# Values of density and volume per atom for crystals that contain titanium

Calculated density and volume per atom are given here for 7 crystals that contain titanium. The method is PET-OMat-S, and the program is UPET. No calculation enters the mean atomic mass. It is fixed by the composition.

| crystal | mean atomic mass (u) | density (g/cm³) | volume per atom (Å³) |
|---|---|---|---|
| ZrTiNb2B8 (Cmmm) | 34.3 | 6.06 | 9.392 |
| TiMoC2 (P-3m1) | 42.0 | 6.53 | 10.673 |
| TiAlCoMo (Pmmm) | 57.4 | 6.79 | 14.054 |
| TiNb (Cmmm) | 70.4 | 6.61 | 17.685 |
| Ti2PdPtGe2 (P-4m2) | 90.4 | 8.45 | 17.772 |
| HfTiCo2Sb2 (R3m) | 98.0 | 9.10 | 17.873 |
| TiSiO4 (Pmma) | 23.3 | 1.86 | 20.806 |

Where the mean atomic mass is higher, the density is usually higher too. One exception is TiNb. Its mean atomic mass of 70.4 u exceeds the 57.4 u of TiAlCoMo. Its density, 6.61 g/cm³, is nevertheless lower than the 6.79 g/cm³ of TiAlCoMo. The density of a crystal follows from two quantities. These are the mean atomic mass and the volume per atom. Mass in u divided by volume in Å³, times 1.6605, gives the density in g/cm³. The density ranges from 1.86 g/cm³ for TiSiO4 to 9.10 g/cm³ for HfTiCo2Sb2.